The table below lists the lattice parameter a, maximum zone-centre phonon frequency without LO shift and bulk modulus of 6 crystals of space group Imm2 that contain tin, all of which I calculated with PBEsol in GPAW.

| crystal | a (Å) | max. phonon at Γ, no LO shift (cm⁻¹) | bulk modulus (GPa) |
|---|---|---|---|
| Si2GeSnC2 | 3.12 | 845.26 | 120.7 |
| Si3GeSn2 | 4.12 | 428.03 | 67.9 |
| SiGe4Sn | 4.09 | 365.39 | 64.8 |
| Si5Sn | 3.96 | 496.74 | 81.8 |
| Si4GeSn | 4.00 | 458.53 | 77.8 |
| Si2Ge3Sn | 4.05 | 400.03 | 70.8 |

When I compared the bulk modulus with the maximum zone-centre phonon frequency without LO shift, a higher bulk modulus was most of the time linked to a higher maximum zone-centre phonon frequency without LO shift. For Si2Ge3Sn and Si3GeSn2, the relation is reversed. The bulk modulus of Si2Ge3Sn is higher (70.8 GPa against 67.9 GPa), but its maximum zone-centre phonon frequency without LO shift is lower (400.03 cm⁻¹ against 428.03 cm⁻¹). At the top of the range for maximum zone-centre phonon frequency without LO shift is Si2GeSnC2 with 845.26 cm⁻¹, and at the bottom is SiGe4Sn with 365.39 cm⁻¹.